The values in the following table are the surface energy, mean nearest-neighbour distance and electron affinity of 17 films with (110) faces. I obtained them from PBEsol calculations carried out in Quantum ESPRESSO.

```
crystal,crystal structure,film,surface energy (J/m²),mean nearest-neighbour distance (Å),electron affinity (eV)
ScAlGaN3(110),I4mm,6.5 Å,1.078,2.03,2.70
SiGeO4(110),C222_1,5.0 Å,0.587,1.66,4.14
ScInN2(110),P4/mmm,9.1 Å,1.044,2.21,3.77
TiO2(110),P4_2/mnm,6.5 Å,0.450,1.85,5.15
NbCoO4(110),C2/m,3.6 Å,0.774,1.84,5.47
ScPO4(110),I4_1/amd,7.0 Å,0.898,1.65,3.61
BP(110),zinc blende,9.6 Å,2.203,1.92,5.17
HfSiO4(110),I4_1/amd,9.3 Å,1.379,1.72,3.39
HgS(110),zinc blende,6.2 Å,0.275,2.49,4.70
BeTe(110),zinc blende,7.9 Å,0.526,2.38,3.62
HgSe(110),zinc blende,6.6 Å,0.226,2.61,4.62
ZnTe(110),zinc blende,10.7 Å,0.344,2.60,3.42
ZrHfO4(110),I4_1/a,7.1 Å,1.149,2.01,2.28
CsKF2(110),P4/mmm,8.6 Å,0.101,2.72,0.80
BeO(110),P4_2/mnm,4.9 Å,1.596,1.54,2.18
Pb5TeS4(110),I4/m,6.7 Å,0.372,2.74,3.47
Sc4AlN5(110),I4/m,14.7 Å,2.165,2.11,3.04
```

Of the crystals listed, NbCoO4(110) has the largest electron affinity, 5.47 eV, and CsKF2(110) the smallest, 0.80 eV. Knowing the surface energy of a crystal in this table tells little about its electron affinity. The surface energy hardly differs between BP(110) (2.203 J/m²) and Sc4AlN5(110) (2.165 J/m²), yet the electron affinity does: 5.17 eV against 3.04 eV.